**Formation energy and maximum atomic spin moment in crystals of space group Pmmn**

Here we compare formation energy and maximum atomic spin moment for 6 crystals of space group Pmmn. The values come from calculations with PBE, run in Quantum ESPRESSO. Unlike the other values, the mean atomic mass is not computed. It is read off the formula.

```
crystal  mean atomic mass (u)  formation energy (eV/atom)  max. spin moment of an atom (μB)
FePd3                    93.8                     -0.1113                              3.33
FeNi3                    58.0                     -0.0789                              2.84
VPd4Si                   84.1                     -0.3106                              1.30
NiPd                     82.6                      0.0374                              0.87
Ni3Pd                    70.6                      0.0520                              0.79
MgCu2O3                  33.2                     -1.2214                              0.03
```

- FePd3 has the largest maximum atomic spin moment in the table, at 3.33 μB. MgCu2O3 has the smallest maximum atomic spin moment, at 0.03 μB.
- As a rule, a higher mean atomic mass goes with a larger maximum atomic spin moment. Some crystals may not follow it.
- One exception is NiPd compared with FeNi3. The mean atomic mass of NiPd is higher (82.6 u against 58.0 u). Its maximum atomic spin moment, 0.87 μB, is still smaller than the 2.84 μB of FeNi3.